# Crystals that contain carbon: minimum direct gaps

The minimum direct gaps given here for 14 crystals that contain carbon are calculated values (HSE06@PBE, GPAW 26.7.0). The calculations used crystal structures that had been relaxed with LDA. The mean atomic mass in the table is determined by the composition alone and is not an output of the calculations.

```
crystal    structure  minimum direct gap (eV)  mean atomic mass (u)
Zr3Si5C8         P-4                      1.2                 31.89
HfC             P3m1                      1.4                 95.25
SnC           P6_3mc                      1.8                 65.36
HfSiC2          P3m1                      2.1                 57.65
SiSn3C4        P-43m                      2.5                 54.03
Si3SnC4        P-43m                      2.6                 31.38
SiC             R-3m                      2.7                 20.05
Al2CO          P-6m2                      3.1                 20.49
SnC2O6          C222                      3.8                 26.53
Si5GeC6         P3m1                      4.1                 23.76
SiCO4           Cmmm                      4.3                 17.35
SiSnCO6           P2                      4.8                 28.31
NaCNO            R3m                      6.2                 16.25
NaAlH2CO5       Imma                      7.5                 14.40
```

Crystals with a larger minimum direct gap tend to have a lower mean atomic mass, although not without exception. One deviation concerns SiSnCO6 and SiC: with 4.8 eV against 2.7 eV, SiSnCO6 has the larger minimum direct gap, yet its mean atomic mass, 28.31 u, is higher than the 20.05 u of SiC. Of the crystals in the table, NaAlH2CO5 has the largest minimum direct gap (7.5 eV) and Zr3Si5C8 the smallest minimum direct gap (1.2 eV).